We use VASP with TM to calculate the lattice parameter a and density of states near the Fermi level of 12 crystals of space group Pm-3m. The table shows the results.

| crystal | a (Å) | DOS within 0.2 eV of the Fermi level (states/eV per atom) |
|---|---|---|
| Cd3PbTe4 | 6.1264 | 0.237 |
| Zn3PbTe4 | 5.8832 | 0.245 |
| ZrTa3C4 | 4.5024 | 0.284 |
| TiTa3C4 | 4.4220 | 0.294 |
| Ta3WC4 | 4.4262 | 0.344 |
| Ta3MoC4 | 4.4277 | 0.396 |
| Ta3VC4 | 4.3940 | 0.435 |
| Hg3PbTe4 | 6.1377 | 0.485 |
| Y3CdN | 4.8041 | 0.869 |
| Y3ZnN | 4.7477 | 0.886 |
| Y3MgN | 4.8582 | 1.139 |
| Y3CuN | 4.7178 | 1.342 |

The lattice parameter a does not follow the density of states near the Fermi level in any clear way here. Along Zn3PbTe4 0.245 states/eV per atom, Cd3PbTe4 0.237 states/eV per atom, Hg3PbTe4 0.485 states/eV per atom, where each step swaps one element for the next member of its group, the density of states near the Fermi level shows no consistent trend.